Using WC as implemented in SIESTA 5.4.2, we computed the density and formation energy of 7 crystals of space group Pm-3m, and the table shows them side by side.

```
crystal	density (g/cm³)	formation energy (eV/atom)
Hf4C3N	13.135	-1.40
NbMo3N4	8.879	-0.66
MgZn3O4	6.122	-1.88
Ca3PbO	5.133	-1.73
Sr3CaO4	4.713	-3.03
Mg3ZnO4	4.380	-2.55
SrCa3O4	3.881	-3.12
```

Of all the crystals listed, Hf4C3N has the highest density (13.135 g/cm³) and SrCa3O4 the lowest density (3.881 g/cm³). As a rule, though not without exceptions, the formation energy is higher where the density is higher. One pair that goes against it is Hf4C3N and NbMo3N4. Although Hf4C3N has the higher density, 13.135 g/cm³ compared with 8.879 g/cm³, its formation energy of −1.40 eV/atom is lower than the −0.66 eV/atom of NbMo3N4. The 3 crystals that contain calcium have a mean density of 4.576 g/cm³, against 8.129 g/cm³ for the rest.